My calculations with r2SCAN+rVV10 in VASP gave the band gap, ionisation energy and electron affinity of the 6 films with (100) faces shown in the table. The atomic positions and cell shapes come from a relaxation that I had done before with PBEsol.

| crystal | crystal structure | film | band gap (eV) | ionisation energy (eV) | electron affinity (eV) |
|---|---|---|---|---|---|
| TiO2(100) | C2/m | 11.7 Å | 3.2 | 7.9 | 4.6 |
| SnSiO4(100) | P-42_1m | 8.9 Å | 2.5 | 7.8 | 5.3 |
| Li2SnO3(100) | Cmc2_1 | 15.1 Å | 2.7 | 6.5 | 3.8 |
| Bi2Se3(100) | Pnma | 17.5 Å | 1.2 | 5.5 | 4.3 |
| MgHg4Te5(100) | I-4m2 | 6.9 Å | 1.0 | 5.1 | 4.1 |
| Pb4TeSe2S(100) | I4/mmm | 6.2 Å | 1.3 | 4.3 | 3.0 |

There is a rough trend in the table. The crystals with a larger electron affinity usually also have a higher ionisation energy. An example that breaks the pattern is SnSiO4(100) compared with TiO2(100). Its electron affinity (5.3 eV) is larger than that of TiO2(100) (4.6 eV), and still its ionisation energy (7.8 eV) is lower than the 7.9 eV of TiO2(100).

The mean ionisation energy is 7.4 eV among the 3 crystals that contain oxygen and 5.0 eV among those that do not. Of all the crystals in the table, TiO2(100) has the highest ionisation energy (7.9 eV) and Pb4TeSe2S(100) the lowest (4.3 eV).